Using r2SCAN in the unnamed plane-wave code, we calculate the surface energy and work function for each of 6 films with (010) faces. The table shows the values.

\begin{tabular}{lrrrr}
\hline
crystal & crystal structure & film & surface energy (J/m²) & work function (eV) \\
\hline
NiCuAgSn(010) & P2\_1/m & 6.5 Å & 1.042 & 4.6 \\
NiPdGe2(010) & P2\_1/m & 7.0 Å & 1.385 & 4.6 \\
WMoSi2Ge2(010) & Amm2 & 4.6 Å & 1.964 & 4.4 \\
TiAl4Co(010) & Amm2 & 7.8 Å & 1.687 & 4.3 \\
Hf2NbVN4(010) & Cm & 7.8 Å & 2.701 & 3.5 \\
UReB4(010) & Cmmm & 9.3 Å & 2.783 & 3.1 \\
\hline
\end{tabular}

Of all entries, UReB4(010) shows the highest surface energy (2.783 J/m²) and NiCuAgSn(010) the lowest surface energy (1.042 J/m²). In most cases, a higher surface energy goes with a smaller work function. WMoSi2Ge2(010) and TiAl4Co(010) go against this tendency. The surface energy of WMoSi2Ge2(010) is higher (1.964 J/m² against 1.687 J/m²), yet its work function is larger (4.4 eV against 4.3 eV).